Using VASP with PBEsol, I obtained surface energy, work function and density of states near the Fermi level for 12 films with (100) faces that contain antimony. These are listed in the table.

```
crystal          crystal structure    film  surface energy (J/m²)  work function (eV)  DOS within 0.2 eV of the Fermi level (states/eV per atom)
GaPd2Sb(100)                Pmn2_1   7.5 Å                   1.15                4.63                                                      0.428
GaNi2Sb(100)                Pmn2_1   3.7 Å                   1.23                4.51                                                      0.708
InAu2Sb(100)                  Pmmn   6.6 Å                   0.76                4.60                                                      0.343
TiGaSb(100)                   Fdd2   3.9 Å                   1.24                4.48                                                      0.659
InNiPdSb(100)               Pmn2_1   7.3 Å                   1.18                4.51                                                      0.440
Ag3Sb(100)                    Pmmn   4.8 Å                   0.66                4.37                                                      0.206
LaScSb(100)                 I4/mmm   6.7 Å                   1.08                3.15                                                      1.501
InCo2Sb(100)                  C2/m   6.0 Å                   1.43                4.31                                                      1.097
Cr2SbAs(100)                Pmn2_1   7.3 Å                   1.33                4.59                                                      0.730
AlGa2Sb2As(100)              I-4m2  10.7 Å                   0.40                4.38                                                      0.395
LaInRh2Sb(100)                I4mm   6.6 Å                   1.24                3.59                                                      0.506
InNi2Sb(100)                Pmn2_1   7.7 Å                   1.25                4.56                                                      0.530
```

The surface energy and the density of states near the Fermi level tend to rise together: a higher surface energy usually comes with a higher density of states near the Fermi level. This does not hold for InNi2Sb(100) and LaScSb(100). Although InNi2Sb(100) has the higher surface energy (1.25 J/m² against 1.08 J/m²), its density of states near the Fermi level of 0.530 states/eV per atom is lower than that of LaScSb(100), 1.501 states/eV per atom. Of all the crystals, InCo2Sb(100) has the highest surface energy, at 1.43 J/m², and AlGa2Sb2As(100) has the lowest, at 0.40 J/m².